Mean nearest-neighbour distance, density and density of states near the Fermi level computed for crystals that contain barium

VASP 6.6.1 was used to calculate the mean nearest-neighbour distance, density and density of states near the Fermi level of 6 crystals that contain barium with MS-B86bl, and the results were entered in the table.

```
crystal           structure  mean nearest-neighbour distance (Å)  density (g/cm³)  DOS within 0.2 eV of the Fermi level (states/eV per atom)
Ba2CuO3                Immm                               2.2123              6.1                                                        0.1
Ba2TiNbO6             Fm-3m                               2.2032              6.3                                                        0.2
BaPbO3     cubic perovskite                               2.3536              7.9                                                        0.2
BaNbO3     cubic perovskite                               2.2277              6.6                                                        0.3
BaRuO3     cubic perovskite                               2.1865              7.2                                                        0.3
Ba2IrO4              I4/mmm                               2.2290              8.1                                                        0.5
```

Ba2IrO4 showed the highest density of states near the Fermi level in the table (0.5 states/eV per atom), while the lowest density of states near the Fermi level, 0.1 states/eV per atom, was found for Ba2CuO3. A higher density of states near the Fermi level mostly went together with a higher density. Compared with BaPbO3, BaNbO3 had a higher density of states near the Fermi level, 0.3 states/eV per atom against 0.2 states/eV per atom, but a lower density, 6.6 g/cm³ against 7.9 g/cm³, contrary to the tendency.